Calculated net spin moments per atom for crystals of space group P3m1 that contain selenium

This table collects calculated net spin moments per atom for 10 crystals of space group P3m1 that contain selenium. The method throughout is PBE, and the program is GPAW. All structures were first relaxed with PBEsol. Only then were the listed properties calculated, with a different method. The mean atomic mass is given from the formula of each crystal. No calculation of the structure enters it.

| crystal | net moment per atom (μB) | mean atomic mass (u) |
|---|---|---|
| MnPb2TeSe2 | 0.83 | 125.8 |
| CrPb2TeSe2 | 0.53 | 125.3 |
| Fe3PtTe3Se | 0.56 | 103.0 |
| Cr3PtTe3Se | 1.21 | 101.6 |
| CrCuTeSe | 0.76 | 80.5 |
| Mn2TeSe | 2.46 | 79.1 |
| Mn3TeSe2 | 1.57 | 75.1 |
| FeCu5Se6 | 0.13 | 70.6 |
| FeCu2Se2S | 0.29 | 62.2 |
| Mn2SeS | 2.46 | 55.2 |

In this table the net spin moment per atom and the mean atomic mass show no clear relation to each other. The 4 crystals that contain manganese have a mean net spin moment per atom of 1.83 μB. For the others the mean is 0.58 μB.

Not all crystals in this list are known to be makeable, and calculations like these cannot settle that. Some exist only on paper.